This record gives calculated Young's modulus and elastic constant C11 for 15 crystals of four elements. The calculations were run in UPET with PET-MAD-S 1.6. Whether each of these crystals could be synthesised was outside what the calculations showed. Some had been proposed only on paper.

```
crystal,structure,Young's modulus (GPa),C11 (GPa)
CsRbSnF6,P3m1,36.51,48.8
SnPbSeS,P3m1,38.84,56.9
GaAgTeSe,P3m1,30.90,63.6
CsTi2PC,P4mm,27.90,101.2
GaInSbN,R3m,69.84,108.5
CdPdPtSb,P3m1,71.33,129.3
AlSbPN,R3m,64.66,131.3
AlGaBAs3,P3m1,131.57,149.0
Ca2WMoO8,I-4,101.24,149.6
Ba2VInO6,P4/mmm,222.47,274.5
Zr3VRu3Si2,P-62m,247.52,315.2
Zr3Mo3C2N4,P3m1,377.52,411.6
HfNbVN3,I4mm,307.69,440.4
TiVCN,P4/mmm,371.74,448.4
Hf2Mo2CN3,P-6m2,426.90,448.6
```

As a rule, where the elastic constant C11 was higher, the Young's modulus was higher too. The trend did not hold for CsTi2PC compared with CsRbSnF6. Although CsTi2PC had the higher elastic constant C11 (101.2 GPa versus 48.8 GPa), its Young's modulus (27.90 GPa) was lower than that of CsRbSnF6 (36.51 GPa). The elastic constant C11 was highest for Hf2Mo2CN3 (448.6 GPa) and lowest for CsRbSnF6 (48.8 GPa). The 4 crystals that contain vanadium had a mean elastic constant C11 of 369.6 GPa, the others one of 163.5 GPa.